### Crystals of space group Im-3m compared by formation energy, lattice parameter a and density

We calculated the formation energy, lattice parameter a and density of 11 crystals of space group Im-3m with LDA. The calculations used Quantum ESPRESSO. The table gives the results. Mean atomic masses are taken from the formula alone.

| crystal | mean atomic mass (u) | formation energy (eV/atom) | a (Å) | density (g/cm³) |
|---|---|---|---|---|
| Sc4Ag3Rh | 75.8 | -0.47 | 6.576 | 7.08 |
| Sc4AgRh3 | 74.6 | -0.82 | 6.394 | 7.58 |
| Fe7Pt | 73.2 | 0.03 | 5.677 | 10.64 |
| Sc4CuAg3 | 70.9 | -0.30 | 6.600 | 6.55 |
| Fe7Pd | 62.2 | 0.11 | 5.652 | 9.15 |
| Sc4Cu3Ag | 59.8 | -0.27 | 6.432 | 5.97 |
| V7Rh | 57.4 | -0.19 | 5.852 | 7.61 |
| Fe7Co | 56.2 | 0.01 | 5.520 | 8.88 |
| Al7Pd3 | 50.8 | -0.60 | 8.636 | 5.24 |
| CsK3Cl4 | 49.0 | -2.09 | 7.491 | 3.10 |
| Na4TaNb3O12 | 37.2 | -2.84 | 7.834 | 5.14 |

A trend links the two properties. When the lattice parameter a is larger, the density is usually lower. An exception is Fe7Pt. Its lattice parameter a of 5.677 Å is larger than the 5.520 Å of Fe7Co. Its density of 10.64 g/cm³ is higher than the 8.88 g/cm³ of Fe7Co. Al7Pd3 and CsK3Cl4 form another counterexample. The lattice parameter a of Al7Pd3 is larger (8.636 Å against 7.491 Å), while its density is higher (5.24 g/cm³ against 3.10 g/cm³). The lattice parameter a ranges from 5.520 Å for Fe7Co to 8.636 Å for Al7Pd3.